## Calculated band gap, Young's modulus and longitudinal speed of sound of crystals that contain oxygen

The band gap, Young's modulus and longitudinal speed of sound of 10 crystals that contain oxygen were calculated with PBE in the unnamed code, and the results are collected in the following table.

```
crystal            structure  band gap (eV)  Young's modulus (GPa)  longitudinal speed of sound (km/s)
BaSnTeO2              P4/mmm          0.000                   78.5                                 4.1
Sr3LiSbO6               R-3c          3.180                  118.4                                 5.4
PbZrO3      cubic perovskite          2.334                  199.5                                 5.8
MnO                     R-3m          0.852                  120.7                                 6.2
CaAlGa3O7                 P1          2.843                  102.0                                 6.3
GaInO3              P6_3/mmc          1.335                  191.4                                 6.4
W2TeO9                  Cmmm          0.647                  270.7                                 7.3
Be2AlGa3O8                Pm          2.967                  143.0                                 7.4
SiGeSn2O8               P2/m          1.171                  277.4                                 7.6
MgHfAl2O6             P4/mmm          2.125                  288.0                                 7.6
```

- Sr3LiSbO6 and BaSnTeO2 mark the two ends of the band gap range, at 3.180 eV and 0.000 eV respectively.
- No clear relation between band gap and Young's modulus is apparent in this table.
- For the crystals that contain aluminium, 3 in number, the band gap averages 2.645 eV. The others average 1.360 eV.